Table of density, volume per atom and minimum direct gap for crystals that contain zinc

The 18 crystals that contain zinc in the table come with their density, volume per atom and minimum direct gap. These are PBEsol results from Quantum ESPRESSO. Note on the mass column: these values come from the formulas, not from the calculations.

```
crystal,structure,mean atomic mass (u),density (g/cm³),volume per atom (Å³),minimum direct gap (eV)
ZnCd5Te6,R3,116,5.809,33.187,0.7
Zn3Cd3Te5S,P3m1,100,5.653,29.457,0.4
Zn2HgSe2S,I-4m2,87,6.216,23.211,0.4
ZnCdSe2,P6_3mc,84,5.534,25.187,0.6
Zn6Te3Se2S,P3m1,80,5.440,24.550,0.4
ZnBeTeSe,R3m,70,5.263,22.160,1.4
SrCa3Zn2As4,Amm2,64,3.763,28.167,0.2
CaZn2Cd3S6,P3m1,58,4.105,23.609,1.4
CsZnF3,cubic perovskite,51,5.730,14.796,4.4
CaZnW2O8,P2,50,6.971,11.933,3.3
ZnS,R3m,49,4.217,19.186,2.1
ZnO,rock salt,41,6.956,9.713,2.3
Zn2GeO4,I-42d,38,5.276,12.021,2.0
Mg6ZnS7,R-3m,31,3.015,17.139,2.2
MgZnO2,C2/m,30,5.297,9.537,2.4
Li2ZnGeO4,C2/m,27,5.031,8.907,2.9
LiZnAlF6,P312,24,3.911,10.062,6.1
ZnBe3O4,Amm2,20,3.867,8.396,3.6
```

On the whole, the volume per atom is smaller in crystals whose minimum direct gap is larger. An example against the trend: CsZnF3 has a minimum direct gap of 4.4 eV, ZnO one of 2.3 eV. The volume per atom of CsZnF3 is 14.796 Å³, which is larger than 9.713 Å³ for ZnO. The minimum direct gap ranges from 0.2 eV for SrCa3Zn2As4 to 6.1 eV for LiZnAlF6. Among the entries, 4 contain selenium. Their minimum direct gap averages 0.7 eV, while the other crystals average 2.4 eV.